The following 9 crystals that contain zinc are listed with their shear modulus, bulk modulus and density, as calculated with PET-OMat-S in the program UPET.

```
crystal       structure  shear modulus (GPa)  bulk modulus (GPa)  density (g/cm³)
Zn2FeRu3Ge2        I4mm                 56.5              154.91            9.637
GdZn2AgPt2         Imm2                 45.6              112.82           12.377
Zn2Cu3             Immm                 37.5              117.63            8.404
ZnCdSn2As2P2         P1                 29.1               52.60            4.961
Zn4TeSe2S          Aem2                 26.8               53.90            4.984
Zn2CdHgS4         P-42m                 24.2               59.19            5.122
ZnPtF6              R-3                 23.2               33.77            5.873
Zn3Cd2SeS4          R3m                 22.6               57.90            4.507
Mg10ZnPb          P-62m                 11.9               34.16            3.157
```

Crystals with a higher density tend to have a higher shear modulus as well. One counterexample is ZnPtF6, whose density of 5.873 g/cm³ is higher than that of ZnCdSn2As2P2 (4.961 g/cm³), although its shear modulus, 23.2 GPa, is lower than the 29.1 GPa of ZnCdSn2As2P2. The highest shear modulus in the table belongs to Zn2FeRu3Ge2 (56.5 GPa), the lowest to Mg10ZnPb (11.9 GPa).